**Silicon vacancies in crystals that contain nitrogen: outward shift of the neighbours, maximum shift of a host atom, maximum gap near the Fermi level and defect formation energy**

Collected here are 14 silicon vacancies in crystals that contain nitrogen together with their outward shift of the neighbours, maximum shift of a host atom, maximum gap near the Fermi level and defect formation energy, as calculated in VASP with PBEsol.

| crystal | crystal structure | defect | mean outward shift of neighbours (Å) | max. shift of a host atom (Å) | max. gap near the Fermi level (eV) | defect formation energy (eV) |
|---|---|---|---|---|---|---|
| HfSi3Ge2N8 | C2 | Si vacancy (site 1 of 2), cell of 27 atoms | -0.5 | 1.7 | 1.07 | 6.1 |
| Si5SnN8 | Pm | Si vacancy (site 2 of 5), cell of 27 atoms | -0.1 | 1.5 | 1.73 | 7.2 |
| SiGeN2O | P2_1 | Si vacancy, cell of 29 atoms | 0.0 | 0.4 | 2.81 | 13.1 |
| Si2GeN4 | P2_1/m | Si vacancy (site 2 of 2), cell of 27 atoms | 0.1 | 0.2 | 2.81 | 11.9 |
| LiSi2N3 | Cmc2_1 | Si vacancy, cell of 35 atoms | 0.2 | 0.3 | 4.03 | 11.7 |
| MgSiN2 | Pna2_1 | Si vacancy, cell of 31 atoms | 0.2 | 0.3 | 3.00 | 12.0 |
| Zn2SiGeN4 | Pc | Si vacancy, cell of 31 atoms | 0.2 | 0.3 | 1.87 | 11.4 |
| ZnSiN2 | R-3m | Si vacancy, cell of 27 atoms | 0.2 | 0.2 | 2.80 | 7.6 |
| SrSiN2 | P2_1/c | Si vacancy, cell of 31 atoms | 0.2 | 0.5 | 2.37 | 10.1 |
| Mg2SiGeN4 | I-4 | Si vacancy, cell of 39 atoms | 0.4 | 0.4 | 2.20 | 11.9 |
| Si3Ge2SnN8 | Pm | Si vacancy (site 1 of 3), cell of 27 atoms | 0.4 | 0.9 | 1.27 | 10.0 |
| Zr3Si3N8 | R3 | Si vacancy, cell of 27 atoms | 0.4 | 1.0 | 1.02 | 6.7 |
| Si2GeSn3N8 | Imm2 | Si vacancy, cell of 27 atoms | 0.5 | 0.8 | 1.56 | 6.9 |
| BeSiN2 | I-42d | Si vacancy, cell of 31 atoms | 0.6 | 0.7 | 3.47 | 9.0 |

On the whole, the maximum gap near the Fermi level is smaller where the maximum shift of a host atom is larger, although the rule is not strict. Not every pair fits, however. Compared with the Si vacancy in Zn2SiGeN4, the Si vacancy in BeSiN2 has the larger maximum shift of a host atom, 0.7 Å against 0.3 Å, and still its maximum gap near the Fermi level of 3.47 eV is larger than the 1.87 eV of the Si vacancy in Zn2SiGeN4.

We treat the defects as neutral, and their energies are taken relative to the pure elements with which atoms are exchanged.